The minimum direct gap and electron affinity of films that contain lithium

This table holds calculated values of the minimum direct gap and electron affinity for 10 films that contain lithium, obtained with r2SCAN in GPAW 26.7.0. We use crystal structures that were relaxed beforehand with PBE.

```
crystal           crystal structure                    film  minimum direct gap (eV)  electron affinity (eV)
LiBC5(010)                     Amm2                  11.5 Å                      1.2                    5.00
Li3P(11-20)                P6_3/mmc                  10.6 Å                      1.3                    3.01
LiBC(11-20)                P6_3/mmc                   6.9 Å                      1.3                    3.29
Li2Zn2AsP(11-20)                R3m                   6.2 Å                      1.4                    3.38
Li2ZnCdP2(11-20)                R3m                   8.4 Å                      1.4                    2.94
Li4CdP2(11-20)                 R-3m                   4.4 Å                      1.6                    2.32
LiGaS2(11-20)                   R3m                   9.0 Å                      2.3                    3.99
LiCuCl2(11-20)                 P3m1                   7.8 Å                      2.8                    2.68
Li2O(111)              antifluorite                  16.0 Å                      3.4                    0.71
LiSi2N3(110)                      –  9 Å, Li at the surface                      4.4                    1.56
```

Where the electron affinity is larger, the minimum direct gap is mostly smaller. LiGaS2(11-20) and Li3P(11-20) go against this tendency: LiGaS2(11-20) has the larger electron affinity (3.99 eV against 3.01 eV), yet its minimum direct gap is larger (2.3 eV against 1.3 eV).